# A table of elastic constant C13, density, bulk modulus and elastic constant C11 for crystals of two elements

Here we compare 9 crystals of two elements by their elastic constant C13, density, bulk modulus and elastic constant C11. Every value comes from a GFN1-xTB calculation in tblite.

```json
[
  {"crystal": "SiC", "structure": "P-6m2", "C13 (GPa)": 88.93, "density (g/cm³)": 2.854, "bulk modulus (GPa)": 197.7, "C11 (GPa)": 375.6},
  {"crystal": "Ge7Sn", "structure": "P3m1", "C13 (GPa)": 44.67, "density (g/cm³)": 5.163, "bulk modulus (GPa)": 67.0, "C11 (GPa)": 98.8},
  {"crystal": "Si2Sn", "structure": "P-3m1", "C13 (GPa)": 43.29, "density (g/cm³)": 3.891, "bulk modulus (GPa)": 67.1, "C11 (GPa)": 105.5},
  {"crystal": "Si2Sn", "structure": "I4_1/amd", "C13 (GPa)": 61.82, "density (g/cm³)": 3.870, "bulk modulus (GPa)": 76.8, "C11 (GPa)": 123.9},
  {"crystal": "SiGe11", "structure": "P3m1", "C13 (GPa)": 39.17, "density (g/cm³)": 4.742, "bulk modulus (GPa)": 70.2, "C11 (GPa)": 120.9},
  {"crystal": "Si2Sn", "structure": "P3m1", "C13 (GPa)": 42.29, "density (g/cm³)": 3.843, "bulk modulus (GPa)": 66.9, "C11 (GPa)": 107.9},
  {"crystal": "Si2Ge", "structure": "P-3m1", "C13 (GPa)": 46.50, "density (g/cm³)": 3.141, "bulk modulus (GPa)": 80.7, "C11 (GPa)": 142.6},
  {"crystal": "Si5Sn", "structure": "P31m", "C13 (GPa)": 44.67, "density (g/cm³)": 3.076, "bulk modulus (GPa)": 80.5, "C11 (GPa)": 134.7},
  {"crystal": "Ge2Sn", "structure": "P3m1", "C13 (GPa)": 44.65, "density (g/cm³)": 5.431, "bulk modulus (GPa)": 64.8, "C11 (GPa)": 97.8}
]
```

Crystals with a higher bulk modulus mostly have a higher elastic constant C11 as well. With a bulk modulus of 67.0 GPa, Ge7Sn outranks Si2Sn (P3m1) at 66.9 GPa. Its elastic constant C11, however, comes out lower: 98.8 GPa for Ge7Sn against 107.9 GPa for Si2Sn (P3m1). SiC has the highest bulk modulus in the table, 197.7 GPa, while Ge2Sn has the lowest, 64.8 GPa.